The table lists the minimum direct gaps of 9 crystals that contain lanthanum, as calculated with HSE06 in the unnamed plane-wave code. The geometries used here come from a relaxation carried out beforehand with PBE. The column of mean atomic mass requires no calculation, as it is determined by the formula.

| crystal | mean atomic mass (u) | minimum direct gap (eV) |
|---|---|---|
| LaScTa2S8 (Cm) | 67 | 1.694 |
| LaTaO4 (P-4m2) | 64 | 4.127 |
| La4Ti3O12 (R-3) | 47 | 4.533 |
| LaLuAl2O6 (R32) | 46 | 6.654 |
| La2ScAlO6 (P-6m2) | 45 | 4.975 |
| LaAlO3 (cubic perovskite) | 43 | 4.989 |
| NaLaZrTiO6 (P2/m) | 40 | 3.850 |
| LaYAl2O6 (P4/mmm) | 38 | 4.709 |
| KLaTi2O6 (P4/mmm) | 37 | 3.513 |

Within this table, the mean atomic mass and the minimum direct gap appear to be unrelated. The 4 crystals that contain aluminium have a mean minimum direct gap of 5.332 eV, while the others have a mean of 3.543 eV. Calculations of this kind do not show whether all of these crystals can be made, and some of them exist only on paper.